# Table of density and volume per atom for crystals that contain lithium

The table lists density and volume per atom for 8 crystals that contain lithium, calculated with optB88-vdW in Quantum ESPRESSO. Unlike the other columns, the mean atomic mass follows from the formula alone.

| crystal | structure | mean atomic mass (u) | density (g/cm³) | volume per atom (Å³) |
|---|---|---|---|---|
| LiMg | CsCl type | 15.62 | 1.285 | 20.19 |
| LiYTe2 | R3m | 87.76 | 3.971 | 36.70 |
| Li2AlPd | F-43m | 36.82 | 4.329 | 14.13 |
| LiGaTe2 | R3m | 82.97 | 4.580 | 30.08 |
| LiInTe2 | R3m | 94.24 | 4.721 | 33.15 |
| Li3Bi | Fm-3m | 57.45 | 5.062 | 18.85 |
| Li2GaPd | F-43m | 47.51 | 5.613 | 14.05 |
| Li2InPd | F-43m | 58.78 | 6.001 | 16.26 |

Broadly, a crystal with a higher mean atomic mass also has a larger volume per atom. This does not hold for Li2GaPd and LiMg. Although Li2GaPd has the higher mean atomic mass (47.51 u against 15.62 u), its volume per atom of 14.05 Å³ is smaller than the 20.19 Å³ of LiMg.

The 3 crystals that contain tellurium have a mean volume per atom of 33.31 Å³, the others one of 16.70 Å³. Going down the group, the volume per atom changes direction: Li2AlPd 14.13 Å³, Li2GaPd 14.05 Å³, Li2InPd 16.26 Å³. The volume per atom spans from 14.05 Å³ for Li2GaPd to 36.70 Å³ for LiYTe2.